## Distance to the site's neighbours and change in volume per atom of point defects in crystals that contain barium

The table below lists distance to the site's neighbours and change in volume per atom for 9 point defects in crystals that contain barium, calculated with PET-OMat-S in UPET.

```
crystal    crystal structure                      defect  mean distance to neighbours (Å)  change in volume (%)
Ba4Bi3                 I-43d  Pb-doped, cell of 28 atoms                           3.8201                  0.29
Ba2ZrPbO6              Fm-3m  Ca-doped, cell of 40 atoms                           2.9756                 -0.90
Ba2HfTiO6              Fm-3m                     12.5% K                           2.9305                 -0.49
BaN2                    C2/c                    12.5% Zr                           2.7428                 -3.62
Ba2TiPbO6              Fm-3m                     4.17% N                           2.1067                  0.55
BaSrTi2O6                 Cm  Fe-doped, cell of 30 atoms                           2.0355                 -0.70
Ba2ScNbO6              Fm-3m                      25% Ti                           2.0170                 -0.95
Ba2NbRuO6             P4/mmm                     8.33% N                           1.9873                  0.02
BaCu2O2             I4_1/amd                       25% H                           1.6310                  1.00
```

Across these crystals, distance to the site's neighbours and change in volume per atom vary without a clear connection. At the top of the distance to the site's neighbours range is Pb-doped Ba4Bi3 with 3.8201 Å. At the bottom is BaCu2O2 with 25% H with 1.6310 Å.